**Calculated minimum direct gap, effective hole mass and mean nearest-neighbour distance of crystals that contain mercury**

Below are 8 crystals that contain mercury, each with its minimum direct gap, effective hole mass and mean nearest-neighbour distance as calculated with vdW-DF-cx in SIESTA.

```
crystal              minimum direct gap (eV)  hole mass (mₑ)  mean nearest-neighbour distance (Å)
Mg2ZnHgTe4 (Cm)                          1.1           0.404                                 2.75
Mg2Cd3Hg3S8 (P222)                       1.0           0.311                                 2.50
Be3HgTe2S2 (R3m)                         1.0           0.327                                 2.31
MgHgS2 (R3m)                             0.8           0.275                                 2.50
Hg2Pb3S5 (C2/m)                          0.8           0.414                                 2.82
Mg2Cd3Hg3Te8 (P222)                      0.6           0.141                                 2.82
Mg2Cd3Hg3Se8 (P222)                      0.5           0.159                                 2.62
ZnHgSeS (R3m)                            0.3           0.104                                 2.43
```

In general, the minimum direct gap rises with the effective hole mass, although not in every case. Counter to this tendency, the minimum direct gap of Hg2Pb3S5 (0.8 eV) is smaller than that of Mg2Cd3Hg3S8 (1.0 eV), even though the effective hole mass of Hg2Pb3S5 is larger (0.414 mₑ vs 0.311 mₑ). Replacing one element by the next heavier one in its group gives no steady trend in the minimum direct gap: Mg2Cd3Hg3S8 1.0 eV, Mg2Cd3Hg3Se8 0.5 eV, Mg2Cd3Hg3Te8 0.6 eV.